### Table of change in volume per atom and substitution energy for sulfur-doped crystals that contain phosphorus

This table gives the change in volume per atom and substitution energy of 11 sulfur-doped crystals that contain phosphorus. All values were calculated with PBEsol using Quantum ESPRESSO 7.5.

| crystal | crystal structure | defect | change in volume (%) | substitution energy (eV) |
|---|---|---|---|---|
| Y2PCl3 | P4/mmm | S-doped, cell of 24 atoms | -0.6 | -2.24 |
| Al2Ga2PN3 | P3m1 | S-doped, cell of 32 atoms | 0.1 | -0.34 |
| GaIn5As5P | P3m1 | S-doped, cell of 36 atoms | 0.3 | -0.33 |
| TaNb5As3P3 | C2 | S-doped, cell of 36 atoms | -0.1 | -0.29 |
| In3As2P | P3m1 | S-doped, cell of 24 atoms | 1.3 | -0.16 |
| Al2AsP | R3m | S-doped, +1.5% biaxial strain in the (0001) plane, cell of 28 atoms | -1.0 | -0.06 |
| GaIn2P3 | I-4m2 | S-doped, cell of 30 atoms | 0.9 | 0.11 |
| Ga2InAsP2 | P3m1 | S-doped, cell of 24 atoms | 1.2 | 0.21 |
| GaInP2 | P-4m2 | S-doped, cell of 32 atoms | 0.9 | 0.27 |
| Al4As3P | Pmm2 | S-doped, −2.4% biaxial strain in the (001) plane, cell of 32 atoms | -0.1 | 0.28 |
| B5As2P3 | Imm2 | S-doped, cell of 30 atoms | -0.1 | 1.66 |

In this table I see no clear relation between the change in volume per atom and the substitution energy. I obtain the highest substitution energy for S-doped B5As2P3, with 1.66 eV, and the lowest for S-doped Y2PCl3, with -2.24 eV.